## Crystals of space group Pmc2_1 that contain silicon: densities of states near the Fermi level

We calculated the densities of states near the Fermi level for 7 crystals of space group Pmc2_1 that contain silicon, using PBE in SIESTA, and collected the results in the table that follows. The geometries used here come from an earlier relaxation with PBEsol. Unlike the other columns, the mean atomic mass follows from the formula alone.

```
crystal   DOS within 0.2 eV of the Fermi level (states/eV per atom)  mean atomic mass (u)
CoCuSi2                                                        0.30                  44.7
Ni2SiGe                                                        0.28                  54.5
HfTiSi2                                                        0.26                  70.6
Pd2SiGe                                                        0.28                  78.4
Pt2SiGe                                                        0.23                 122.7
ScNbSiGe                                                       0.25                  59.6
CoNiSiGe                                                       0.37                  54.6
```

On the whole, the higher the density of states near the Fermi level, the lower the mean atomic mass, as a rule rather than without fail. The tendency does not hold for every pair. Pd2SiGe has the higher density of states near the Fermi level (0.28 states/eV per atom against 0.25 states/eV per atom for ScNbSiGe), yet its mean atomic mass of 78.4 u is higher than that of ScNbSiGe, at 59.6 u. Of all the crystals here, the density of states near the Fermi level is highest for CoNiSiGe (0.37 states/eV per atom) and lowest for Pt2SiGe (0.23 states/eV per atom).